Table of shear modulus and bulk modulus for crystals of four elements

Below you'll find 19 crystals of four elements with their shear modulus and bulk modulus. These are calculated values. The method was PBE, run in VASP. These results do not tell us which of the crystals can be made. Some have never been made and exist only on paper.

| crystal | structure | shear modulus (GPa) | bulk modulus (GPa) |
|---|---|---|---|
| Al3NiRhIr | P4mm | 79 | 193 |
| LiMgOs2O6 | R32 | 72 | 189 |
| AlBPN | P3m1 | 116 | 165 |
| KHf2BiO6 | P4/mmm | 85 | 162 |
| Ba2YbSbO6 | Fm-3m | 86 | 135 |
| Ba2ZrPbO6 | Fm-3m | 74 | 126 |
| AlGaPN | Pmm2 | 66 | 112 |
| MgZn2CdO4 | Amm2 | 29 | 104 |
| HgSiPN | P3m1 | 42 | 87 |
| YCd4BiO4 | P4/mmm | 21 | 70 |
| Zn2Hg2SeS3 | Pmm2 | 21 | 56 |
| Li2AlBS4 | I-4 | 29 | 56 |
| Al3In2SbAs4 | R3m | 31 | 55 |
| MgPb2Se2S | P-3m1 | 28 | 53 |
| Zn2Cd2Te3Se | Pmm2 | 18 | 41 |
| ZnCd2Te2S | P3m1 | 11 | 40 |
| KNbAg2S4 | I-42m | 7 | 32 |
| SrLi4Te2Br2 | P4/mmm | 6 | 19 |
| CsRbNi2Cl6 | P-6m2 | 6 | 15 |

Crystals with a higher bulk modulus mostly have a higher shear modulus as well. It is a tendency, not a strict rule. LiMgOs2O6 is one case that doesn't fit. Its bulk modulus of 189 GPa is higher than the 135 GPa of Ba2YbSbO6. Its shear modulus of 72 GPa is lower than the 86 GPa of Ba2YbSbO6. Likewise, YCd4BiO4 and Al3In2SbAs4 do not follow it. For bulk modulus, YCd4BiO4 comes out at 70 GPa and Al3In2SbAs4 at 55 GPa, so YCd4BiO4 has the higher bulk modulus. For shear modulus, YCd4BiO4 gives 21 GPa and Al3In2SbAs4 gives 31 GPa, so the shear modulus of YCd4BiO4 is lower.